The table below lists the change in volume per atom, distance to the site's neighbours and substitution energy of 16 magnesium-doped crystals, calculated with r2SCAN+rVV10 in the unnamed code.

```
crystal      crystal structure                      defect  change in volume (%)  mean distance to neighbours (Å)  substitution energy (eV)
PbTe                 rock salt  Mg-doped, cell of 32 atoms                 -1.35                           3.0879                      -0.7
WS2                   P6_3/mmc  Mg-doped, cell of 24 atoms                  1.84                           2.4803                       3.4
PbTiO3                    P4mm  Mg-doped, cell of 40 atoms                  1.72                           2.0259                       5.7
SrTiO3                  I4/mcm  Mg-doped, cell of 40 atoms                 -1.70                           2.6984                       3.2
GeSb4Te7                 P-3m1  Mg-doped, cell of 48 atoms                 -1.53                           2.9931                      -1.5
Al4Ga2Sb5As               P3m1  Mg-doped, cell of 48 atoms                  0.45                           2.7307                       0.4
HfS2                 CdI2 type  Mg-doped, cell of 27 atoms                 -2.16                           2.5817                       4.2
As2Te3                    C2/m  Mg-doped, cell of 30 atoms                 -0.64                           2.9198                      -1.4
Hf3N4                    I-43d  Mg-doped, cell of 56 atoms                 -0.09                           2.3615                       4.7
ScAlGaInO6                  R3  Mg-doped, cell of 40 atoms                 -0.42                           2.1116                       5.0
Ga2In6As7P                  Pm  Mg-doped, cell of 32 atoms                  0.91                           2.5745                       0.2
Mn2Al                   I4/mmm  Mg-doped, cell of 27 atoms                  2.57                           2.5021                       2.0
PbS                  rock salt  Mg-doped, cell of 32 atoms                 -1.89                           2.7567                      -1.4
NiSi2                 fluorite  Mg-doped, cell of 48 atoms                  3.15                           2.5199                       4.3
Si5Sn                     P3m1  Mg-doped, cell of 24 atoms                  2.07                           2.6166                       1.5
ZrAg5                   P4/mmm  Mg-doped, cell of 24 atoms                  0.48                           2.9782                      -0.1
```

As a rule, a larger distance to the site's neighbours goes with a lower substitution energy in this table, with some exceptions. This does not hold for Mg-doped SrTiO3 and Mg-doped Ga2In6As7P. Although Mg-doped SrTiO3 has a larger distance to the site's neighbours, 2.6984 Å against 2.5745 Å, its substitution energy of 3.2 eV is higher than the 0.2 eV of Mg-doped Ga2In6As7P. Of Mg-doped HfS2 and Mg-doped Mn2Al, Mg-doped HfS2 has the larger distance to the site's neighbours, 2.5817 Å to 2.5021 Å, and still its substitution energy (4.2 eV) is higher than that of Mg-doped Mn2Al (2.0 eV). So this pair breaks the tendency too. The smallest distance to the site's neighbours belongs to Mg-doped PbTiO3, at 2.0259 Å. The largest belongs to Mg-doped PbTe, at 3.0879 Å. On average, the distance to the site's neighbours is 3.0003 Å for the 3 crystals that contain tellurium and 2.5337 Å for the remaining ones. These are neutral defects, and the energies count atoms as exchanged with the pure elements.